### Calculated outward shift of the neighbours and maximum shift of a host atom of point defects in crystals that contain manganese

The following table gathers calculated outward shift of the neighbours and maximum shift of a host atom for 13 point defects in crystals that contain manganese. The calculations were performed in UPET at the PET-OMat-S level.

```
crystal          crystal structure                                                                        defect  mean outward shift of neighbours (Å)  max. shift of a host atom (Å)
MnSe                          Immm  Se-on-Mn antisite, +2% biaxial strain in the (11-20) plane, cell of 36 atoms                                 0.191                           0.22
Na4MnSN2                    P4/mmm                                             S-on-N antisite, cell of 32 atoms                                 0.162                           1.16
Li4Nb3Mn3Te2O16                 Cm                                    Li vacancy (site 2 of 4), cell of 27 atoms                                 0.151                           0.22
MnGeO3                         R3c                                           Mn-on-Ge antisite, cell of 40 atoms                                 0.142                           0.32
MnP                           Pnma                                            P-on-Mn antisite, cell of 32 atoms                                 0.128                           0.22
MnHgO3            cubic perovskite                                           Hg-on-Mn antisite, cell of 40 atoms                                 0.119                           0.12
TaMnB4                         R3m   Ta-on-Mn antisite, +1% biaxial strain in the (0001) plane, cell of 24 atoms                                 0.067                           0.12
Ba2MnMoO6                    Fm-3m                                                  Ba vacancy, cell of 29 atoms                                 0.065                           0.30
Na6MnCl8                     Fm-3m                                    Cl vacancy (6-fold site), cell of 29 atoms                                 0.052                           0.06
MnNi6O8                      Fm-3m                                           Mn-on-Ni antisite, cell of 30 atoms                                 0.045                           0.05
MnGaCo2                    Heusler                                           Mn-on-Co antisite, cell of 32 atoms                                 0.012                           0.04
MnNiP                        P-62m                                           Mn-on-Ni antisite, cell of 27 atoms                                -0.017                           0.03
MnFePd6                      Fm-3m                                                  Pd vacancy, cell of 31 atoms                                -0.040                           0.06
```

The extremes of outward shift of the neighbours are found in the Se-on-Mn antisite in MnSe (0.191 Å) and the Pd vacancy in MnFePd6 (-0.040 Å). Taken as a whole, the table shows the outward shift of the neighbours increasing with the maximum shift of a host atom, albeit not in every case. Compare the Mn-on-Ge antisite in MnGeO3 with the Se-on-Mn antisite in MnSe. With 0.32 Å against 0.22 Å, the Mn-on-Ge antisite in MnGeO3 has a larger maximum shift of a host atom, yet its outward shift of the neighbours of 0.142 Å is smaller than the 0.191 Å of the Se-on-Mn antisite in MnSe.